The table below lists the minimum direct gap, surface energy and electron affinity of 11 films with (010) faces. All values were calculated with PBEsol in Quantum ESPRESSO.

| crystal | crystal structure | film | minimum direct gap (eV) | surface energy (J/m²) | electron affinity (eV) |
|---|---|---|---|---|---|
| ScAl5N6(010) | C2/m | 8.8 Å | 0.7 | 3.53 | 3.97 |
| HfO2(010) | P2_12_12 | 7.7 Å | 2.0 | 2.77 | 1.83 |
| GaAl3N4(010) | Cm | 4.7 Å | 1.8 | 2.35 | 3.65 |
| YNbO4(010) | C2/c | 10.9 Å | 3.4 | 1.30 | 3.70 |
| GeSnO4(010) | P2_1/c | 4.9 Å | 1.4 | 1.28 | 6.24 |
| Ga5SbAs2P2(010) | Cm | 8.0 Å | 1.1 | 0.67 | 4.09 |
| AlGa2As2P(010) | Imm2 | 11.9 Å | 1.4 | 0.67 | 4.28 |
| Al3Sb2As(010) | Imm2 | 19.1 Å | 1.0 | 0.63 | 4.39 |
| TaNbO5(010) | P2_1/m | 3.8 Å | 2.9 | 0.60 | 4.01 |
| Li2TaNbO6(010) | Amm2 | 13.1 Å | 3.4 | 0.19 | 4.30 |
| Hg5Te4Se(010) | Cm | 9.1 Å | 0.6 | 0.17 | 4.38 |

The electron affinity and the surface energy vary largely in opposite directions: a larger electron affinity usually coincides with a lower surface energy. GeSnO4(010) and TaNbO5(010) do not follow the tendency. The electron affinity is 6.24 eV for GeSnO4(010) and 4.01 eV for TaNbO5(010), so larger for GeSnO4(010), while the surface energy of GeSnO4(010) (1.28 J/m²) is higher than that of TaNbO5(010) (0.60 J/m²). The highest surface energy in the table belongs to ScAl5N6(010), with 3.53 J/m². The lowest surface energy is that of Hg5Te4Se(010), with 0.17 J/m².